### Table of defect formation energy and maximum gap near the Fermi level for point defects in crystals that contain carbon

Calculations with PBE in SIESTA 5.4.2 gave the defect formation energy and maximum gap near the Fermi level listed here for 6 point defects in crystals that contain carbon.

```
crystal  crystal structure                                                                defect  defect formation energy (eV)  max. gap near the Fermi level (eV)
TiSiC2              P6_3mc            Si-on-C antisite (next to 3 Si and 1 Ti), cell of 32 atoms                          2.10                                 0.3
Si2SnC3               P3m1                             C vacancy (site 4 of 6), cell of 35 atoms                          3.84                                 0.3
Si5GeC4                I-4                                          Ge vacancy, cell of 39 atoms                          2.09                                 0.5
SiC                  I-4m2  C vacancy, −1.2% biaxial strain in the (001) plane, cell of 31 atoms                          3.45                                 0.5
HfSiC2                 R3m                                   Si-on-Hf antisite, cell of 28 atoms                          0.29                                 1.3
CaCN2                 R-3m                                     C-on-N antisite, cell of 32 atoms                          4.13                                 3.1
```

No clear connection between the defect formation energy and the maximum gap near the Fermi level appears in these data. The C-on-N antisite in CaCN2 has the highest defect formation energy, 4.13 eV, while the Si-on-Hf antisite in HfSiC2 has the lowest, 0.29 eV.